Crystals that contain zinc: calculated maximum zone-centre phonon frequency without LO shift and mean nearest-neighbour distance

For this exercise we took 9 crystals that contain zinc and calculated their maximum zone-centre phonon frequency without LO shift and mean nearest-neighbour distance with PBEsol, using SIESTA 5.4.2. The results are in the table.

```
crystal     structure  max. phonon at Γ, no LO shift (cm⁻¹)  mean nearest-neighbour distance (Å)
TaZn2SbAs4       Pmm2                                   270                                 2.48
Mg3ZnO4          Cmmm                                   549                                 2.11
Li3Zn           Fm-3m                                   420                                 2.72
ZnTe           P6_3mc                                   214                                 2.62
Mg3ZnO4          C2/m                                   544                                 2.11
ZnCdTe2           R3m                                   182                                 2.70
ZnCdTe2         P-4m2                                   190                                 2.68
MgZnO2          P-6m2                                   517                                 2.02
Zn2NiAu       Heusler                                   208                                 2.60
```

The largest mean nearest-neighbour distance in the table belonged to Li3Zn, with 2.72 Å, and the smallest to MgZnO2, with 2.02 Å. Next we compared the mean nearest-neighbour distance with the maximum zone-centre phonon frequency without LO shift. Crystals with a larger mean nearest-neighbour distance mostly had a lower maximum zone-centre phonon frequency without LO shift, though not in every case.

The trend breaks for Li3Zn and Zn2NiAu. Although the mean nearest-neighbour distance of Li3Zn is larger (2.72 Å, compared with 2.60 Å for Zn2NiAu), the maximum zone-centre phonon frequency without LO shift of Li3Zn is higher (420 cm⁻¹, compared with 208 cm⁻¹). Two crystals with nearly equal mean nearest-neighbour distance were Li3Zn and ZnCdTe2 (R3m) (2.72 Å and 2.70 Å). Even so, the maximum zone-centre phonon frequency without LO shift of Li3Zn was 420 cm⁻¹ and that of ZnCdTe2 (R3m) was 182 cm⁻¹.